Results for films with (010) faces: surface energy, mean nearest-neighbour distance and density of states near the Fermi level

Using r2SCAN in VASP 6.6.1, we obtain the surface energy, mean nearest-neighbour distance and density of states near the Fermi level of 11 films with (010) faces. The table below lists the results.

```
crystal        crystal structure    film  surface energy (J/m²)  mean nearest-neighbour distance (Å)  DOS within 0.2 eV of the Fermi level (states/eV per atom)
ScTi2N3(010)                Immm   6.4 Å                   1.43                               2.0967                                                        0.4
TiMo(010)                   Cmmm   6.9 Å                   2.35                               2.6662                                                        1.2
NiSi(010)                   Pmmn  13.1 Å                   1.78                               2.3079                                                        0.3
CoNiSi2(010)              Pmn2_1   5.2 Å                   2.77                               2.2518                                                        0.9
ZrHfN2(010)                 C2/m   4.7 Å                   2.65                               2.1017                                                        0.6
PtRu5(010)                  Pmmn  19.3 Å                   3.14                               2.6118                                                        1.0
ZrMo2N3(010)              Cmc2_1  22.5 Å                   1.88                               2.1611                                                        0.3
Cu2GeSe3(010)               Imm2  11.7 Å                   0.32                               2.3479                                                        0.1
MoSiGe(010)                 Fdd2   6.6 Å                   1.62                               2.5202                                                        0.5
ZrTiNbN3(010)               Imm2   8.8 Å                   1.49                               2.1462                                                        0.4
Zr2HfN3(010)                Immm   4.5 Å                   1.62                               2.2165                                                        0.4
```

- In most cases, a crystal with a higher surface energy also has a higher density of states near the Fermi level.
- An exception is NiSi(010): its surface energy of 1.78 J/m² is higher than that of ScTi2N3(010) (1.43 J/m²), while its density of states near the Fermi level of 0.3 states/eV per atom is lower than that of ScTi2N3(010) (0.4 states/eV per atom).
- Another exception appears with ZrMo2N3(010) and MoSiGe(010). The surface energy of ZrMo2N3(010) is higher, 1.88 J/m² compared with 1.62 J/m² for MoSiGe(010), but its density of states near the Fermi level (0.3 states/eV per atom) is lower than that of MoSiGe(010) (0.5 states/eV per atom).